The table below lists formation energy and mean nearest-neighbour distance for 15 crystals of four elements, calculated with PBEsol in VASP 6.6.1. The mean atomic mass is not a calculated result. It follows directly from the formula.

| crystal | structure | formation energy (eV/atom) | mean nearest-neighbour distance (Å) | mean atomic mass (u) |
|---|---|---|---|---|
| MgTi2NiO6 | R3 | -2.625 | 1.90 | 27 |
| MgHf4ZnO10 | Amm2 | -3.238 | 2.01 | 60 |
| NaLaMoO5 | P4/nmm | -2.529 | 2.04 | 42 |
| Mg3CdHg4O8 | Pm | -1.210 | 2.05 | 70 |
| Hf2VRu2N5 | I4/mmm | -0.837 | 2.09 | 68 |
| La2YTaO7 | Cmmm | -3.403 | 2.14 | 60 |
| InB5Sb4P2 | P3m1 | 0.273 | 2.16 | 60 |
| Nb4CNO2 | R-3m | -1.348 | 2.17 | 54 |
| Ta2Nb2VC5 | R3m | -0.609 | 2.18 | 66 |
| Co6NiRuSi16 | Fm-3m | -0.541 | 2.31 | 40 |
| NiPd3Pt4Si8 | Pm | -0.683 | 2.40 | 86 |
| NiPd3Pt2Si3 | Amm2 | -0.717 | 2.40 | 95 |
| KHfPBr2 | P-6m2 | -1.209 | 2.71 | 82 |
| Al2In4Sb5As | P3m1 | -0.074 | 2.71 | 100 |
| CsRbHfI6 | F-43m | -1.432 | 3.10 | 129 |

Of all entries, CsRbHfI6 shows the largest mean nearest-neighbour distance (3.10 Å) and MgTi2NiO6 the smallest (1.90 Å). Broadly, a higher mean atomic mass comes with a larger mean nearest-neighbour distance in this table, although the pattern is not strict. The tendency does not hold for Mg3CdHg4O8 and Co6NiRuSi16. Although Mg3CdHg4O8 has the higher mean atomic mass, 70 u compared with 40 u, its mean nearest-neighbour distance of 2.05 Å is smaller than the 2.31 Å of Co6NiRuSi16. Comparing Hf2VRu2N5 with Nb4CNO2 gives one more exception. The mean nearest-neighbour distance of Hf2VRu2N5 is smaller than that of Nb4CNO2 (2.09 Å and 2.17 Å), even though Hf2VRu2N5 has the higher mean atomic mass (68 u and 54 u). The calculations do not establish that each of these crystals can be made. Some of them are, for now, only on paper.